# A table of formation energy, volume per atom and band gap for crystals of space group P-62m that contain oxygen

In this section we turn to 10 crystals of space group P-62m that contain oxygen, whose formation energy, volume per atom and band gap were calculated with r2SCAN using VASP and are set out in the table below.

```json
[
  {"crystal": "Y3CoO6", "formation energy (eV/atom)": -3.005, "volume per atom (Å³)": 16.815, "band gap (eV)": 0.00},
  {"crystal": "Y3MnO6", "formation energy (eV/atom)": -3.195, "volume per atom (Å³)": 16.941, "band gap (eV)": 0.00},
  {"crystal": "Ca2H3NO6", "formation energy (eV/atom)": -1.699, "volume per atom (Å³)": 9.664, "band gap (eV)": 3.20},
  {"crystal": "Sc3TiO6", "formation energy (eV/atom)": -3.432, "volume per atom (Å³)": 14.165, "band gap (eV)": 0.00},
  {"crystal": "Y3CrO6", "formation energy (eV/atom)": -3.203, "volume per atom (Å³)": 16.918, "band gap (eV)": 0.00},
  {"crystal": "K3Ta3B2O12", "formation energy (eV/atom)": -2.895, "volume per atom (Å³)": 13.151, "band gap (eV)": 3.21},
  {"crystal": "Ba2H3NO6", "formation energy (eV/atom)": -1.683, "volume per atom (Å³)": 13.181, "band gap (eV)": 3.05},
  {"crystal": "K3Nb3B2O12", "formation energy (eV/atom)": -2.792, "volume per atom (Å³)": 13.156, "band gap (eV)": 2.54},
  {"crystal": "RbO", "formation energy (eV/atom)": -1.134, "volume per atom (Å³)": 21.029, "band gap (eV)": 2.46},
  {"crystal": "Sr2H3NO6", "formation energy (eV/atom)": -1.708, "volume per atom (Å³)": 11.169, "band gap (eV)": 3.20}
]
```

The volume per atom and the band gap tend to run in opposite directions: where the volume per atom is larger, the band gap is mostly smaller. Compare RbO and Y3CoO6. Although the volume per atom of RbO is larger (21.029 Å³ against 16.815 Å³), its band gap (2.46 eV) is larger than the 0.00 eV of Y3CoO6. A mean band gap of 0.00 eV is found for the 3 crystals that contain yttrium, and of 2.52 eV for the rest.